The table below lists the effective hole mass and minimum direct gap of 13 crystals that contain nitrogen, calculated with AM05 in VASP. Structural relaxation had been done earlier, with PBE. The mean atomic mass is included for comparison. It follows from the formula and was not calculated.

| crystal | structure | hole mass (mₑ) | mean atomic mass (u) | minimum direct gap (eV) |
|---|---|---|---|---|
| Si2GeN4 | R3m | 0.86 | 26 | 2.52 |
| YGa4N5 | Immm | 0.29 | 44 | 0.52 |
| YSc6InN8 | C2/m | 0.38 | 37 | 0.35 |
| Sc5AlN6 | P31m | 0.37 | 28 | 0.67 |
| AlIn2N3 | P3m1 | 0.22 | 50 | 0.34 |
| ScAl2In3N6 | P31m | 0.56 | 44 | 1.26 |
| Ti5SiN8 | I-4 | 1.57 | 27 | 1.24 |
| Hf2SiN4 | Cc | 2.06 | 63 | 2.37 |
| Y3In2N5 | R-3m | 0.59 | 57 | 1.67 |
| YScInN3 | I4mm | 0.37 | 48 | 0.62 |
| Ti3N2O3 | Cmc2_1 | 1.77 | 27 | 1.79 |
| Sc2Si3N4O3 | P-42_1m | 1.89 | 23 | 2.88 |
| La2Si3N4O3 | P-42_1m | 1.47 | 39 | 3.18 |

In general, the minimum direct gap tends to be larger where the effective hole mass is larger, though not in every case. For Hf2SiN4 (effective hole mass 2.06 mₑ, minimum direct gap 2.37 eV) and La2Si3N4O3 (effective hole mass 1.47 mₑ, minimum direct gap 3.18 eV), the tendency fails: the larger effective hole mass belongs to Hf2SiN4, yet its minimum direct gap is smaller. At 3.18 eV, the minimum direct gap of La2Si3N4O3 is the largest listed here. The smallest value, 0.34 eV, is that of AlIn2N3.

The calculations say nothing about whether all of these crystals can be made. A number of them are known only in theory.